Below are the longitudinal speed of sound and bulk modulus of 10 crystals that contain silicon. These were computed, not measured. We used PET-OMAD-S as run in UPET 0.3.1.

\begin{tabular}{lrrr}
\hline
crystal & structure & longitudinal speed of sound (km/s) & bulk modulus (GPa) \\
\hline
TaSi2 & P6\_422 & 6.17 & 179 \\
V2SiGe & Pmmm & 6.52 & 170 \\
ZrTiMo2Si4 & Pmm2 & 6.35 & 151 \\
TiNbSi2 & Cmmm & 6.40 & 147 \\
TiPtSiGe & Pmn2\_1 & 4.86 & 144 \\
ZrTi3Si4 & Pmmm & 6.14 & 127 \\
Si3Sn & P3m1 & 5.73 & 71 \\
SiSn & NiAs type & 4.22 & 67 \\
Si3Ge5Sn2 & Cm & 4.77 & 63 \\
Ag2HgSiTe4 & I-42m & 3.14 & 45 \\
\hline
\end{tabular}

- We saw a tendency in the table. Where the longitudinal speed of sound was higher, the bulk modulus was mostly higher too.
- TiNbSi2 went against this. Its longitudinal speed of sound was higher than that of TaSi2 (6.40 km/s against 6.17 km/s). Yet its bulk modulus was lower: 147 GPa against 179 GPa.
- The longitudinal speed of sound was highest for V2SiGe (6.52 km/s) and lowest for Ag2HgSiTe4 (3.14 km/s).
- A similar longitudinal speed of sound did not mean a similar bulk modulus. TiPtSiGe and Si3Ge5Sn2 had longitudinal speed of sound values of 4.86 km/s and 4.77 km/s, but bulk modulus values of 144 GPa and 63 GPa.